We calculated the density, volume per atom and density of states near the Fermi level of 9 crystals of space group Amm2 with PBEsol in GPAW 26.7.0, and the table collects the results.

```
crystal      density (g/cm³)  volume per atom (Å³)  DOS within 0.2 eV of the Fermi level (states/eV per atom)
Mn5Ir2Mo               13.06                 12.01                                                        1.1
AuPd5Sn2               12.45                 16.11                                                        0.4
La2Zn3Pt3              11.22                 19.60                                                        0.6
NiCu2Ag3Sn2             9.76                 15.87                                                        0.4
Fe3Mo3Sn2               9.48                 15.17                                                        0.6
In2Cu3Ag                9.40                 15.55                                                        0.2
In2Cu3Sn                8.46                 17.63                                                        0.4
ZnCu5BiAsP2             7.68                 15.76                                                        0.4
IrMoO5                  6.83                 12.79                                                        0.3
```

The volume per atom ranges from 12.01 Å³ for Mn5Ir2Mo to 19.60 Å³ for La2Zn3Pt3. Knowing the volume per atom of a crystal in this table says little about its density. The density of a crystal equals its mean atomic mass over its volume per atom. For mass in u and volume in Å³, the factor 1.6605 converts the ratio to g/cm³.